### Calculated ionisation energy, electron affinity and minimum direct gap for sheets that contain selenium

Listed here are 6 sheets that contain selenium together with their ionisation energy, electron affinity and minimum direct gap. The values were computed with HSEsol in VASP 6.6.1. Before these calculations, the structures were relaxed with rev-vdW-DF2, which is not the method used here.

| crystal | form | ionisation energy (eV) | electron affinity (eV) | minimum direct gap (eV) |
|---|---|---|---|---|
| SnSe | 2 layers | 4.747 | 3.53 | 1.428 |
| MgIn2Se4 | 2 layers | 5.967 | 4.66 | 1.321 |
| Mo2Te3Se | 2 layers | 5.006 | 3.67 | 1.547 |
| PtSnSe4 | 2 layers | 6.006 | 4.78 | 1.382 |
| W2SeS3 | 2 layers | 5.404 | 3.56 | 2.206 |
| PbSe | 4 layers | 4.879 | 3.53 | 1.361 |

In general, the ionisation energy is higher where the electron affinity is larger. An exception is found in Mo2Te3Se and W2SeS3: the electron affinity of Mo2Te3Se is larger (3.67 eV against 3.56 eV), but its ionisation energy of 5.006 eV is lower than the 5.404 eV of W2SeS3.